# A look at substitution energy and change in volume per atom in tin-doped crystals

For 12 tin-doped crystals, the substitution energy and change in volume per atom shown below come from calculations with PET-OMat-S, run in UPET.

```
crystal	crystal structure	defect	substitution energy (eV)	change in volume (%)
NaBiTe2	R-3m	Sn-doped, cell of 28 atoms	0.20	-0.85
Ti3In	P6_3/mmc	Sn-doped, cell of 24 atoms	-0.68	-0.14
AlNi2AuSb2	R3m	Sn-doped, cell of 24 atoms	-0.07	-0.05
Al3InAs3P	Cm	Sn-doped, cell of 32 atoms	0.66	0.20
Zr3AlIn2	P4/mmm	Sn-doped, cell of 24 atoms	0.05	1.17
LaZnHg2	Heusler	Sn-doped, cell of 32 atoms	-0.74	1.24
Ga3Sb2As	I-4m2	Sn-doped, cell of 30 atoms	0.71	1.29
AlGaSbAs	Pmm2	Sn-doped, cell of 32 atoms	0.63	1.60
TaMoN2	P-6	Sn-doped, cell of 36 atoms	3.50	1.89
Al2Fe	I4/mmm	Sn-doped, cell of 27 atoms	1.74	2.58
NiSiAs	half-Heusler	Sn-doped, cell of 24 atoms	0.32	3.09
TiSe	NiAs type	Sn-doped, cell of 36 atoms	3.45	3.85
```

As a rule, change in volume per atom and substitution energy rise together in this table. Sn-doped LaZnHg2 and Sn-doped NaBiTe2 go against this tendency. Sn-doped LaZnHg2 has the larger change in volume per atom (1.24 % against -0.85 %), yet its substitution energy is lower than that of Sn-doped NaBiTe2: -0.74 eV compared with 0.20 eV.

Energies of the defects, all neutral, are given for atoms exchanged with the pure elements.